## Results for single layers: minimum direct gap, electron affinity and ionisation energy

PW91 calculations in Quantum ESPRESSO 7.5 give the minimum direct gap, electron affinity and ionisation energy shown below for 6 single layers. Structures were relaxed beforehand with PBEsol.

| crystal | minimum direct gap (eV) | electron affinity (eV) | ionisation energy (eV) |
|---|---|---|---|
| HfSeS | 1.657 | 5.0 | 5.765 |
| BiSbTeSe2 | 1.229 | 4.8 | 5.641 |
| ZrNCl | 2.139 | 4.7 | 6.688 |
| GaTe | 2.005 | 3.8 | 5.346 |
| GaSe | 2.204 | 3.8 | 5.883 |
| GaS | 2.742 | 3.8 | 6.341 |

With 2.742 eV, GaS tops the table in minimum direct gap. At the bottom is BiSbTeSe2, with 1.229 eV. Crystals whose minimum direct gap is larger tend to have a smaller electron affinity. One case against the tendency is HfSeS versus BiSbTeSe2: minimum direct gap 1.657 eV against 1.229 eV, but electron affinity 5.0 eV against 4.8 eV, so the electron affinity of HfSeS is larger.